# Minimum direct gaps in crystals of three elements, calculated values

G0W0@LDA calculations in ABINIT supply the minimum direct gaps for the 11 crystals of three elements of this table. Structural relaxation preceded these calculations and used PBEsol. No calculation is needed for the mean atomic mass, which the formula fixes.

```
crystal                     minimum direct gap (eV)  mean atomic mass (u)
CaTiO3 (P4mm)                                   4.8                    27
NaNbO3 (Amm2)                                   4.6                    33
CaZrO3 (P4mm)                                   5.7                    36
GaAlP2 (P-4m2)                                  2.4                    40
GaInN2 (P3m1)                                   1.0                    53
TiNiGe (half-Heusler)                           1.9                    60
CaMg2Sb2 (P-3m1)                                2.0                    66
CsSnCl3 (cubic perovskite)                      1.6                    72
BaLiAs (P-6m2)                                  0.8                    73
MgHgSe2 (P3m1)                                  0.6                    96
MgCd2Te3 (P3m1)                                 1.8                   105
```

- At 5.7 eV, the minimum direct gap of CaZrO3 is the largest in the table. That of MgHgSe2, at 0.6 eV, is the smallest.
- As a rule, the mean atomic mass is lower where the minimum direct gap is larger, with some exceptions.
- CaMg2Sb2 runs against this: its minimum direct gap is larger than that of GaInN2 (2.0 eV against 1.0 eV), yet its mean atomic mass is higher (66 u against 53 u).
- For the 3 crystals that contain oxygen, the mean minimum direct gap comes to 5.0 eV. For the others it comes to 1.5 eV.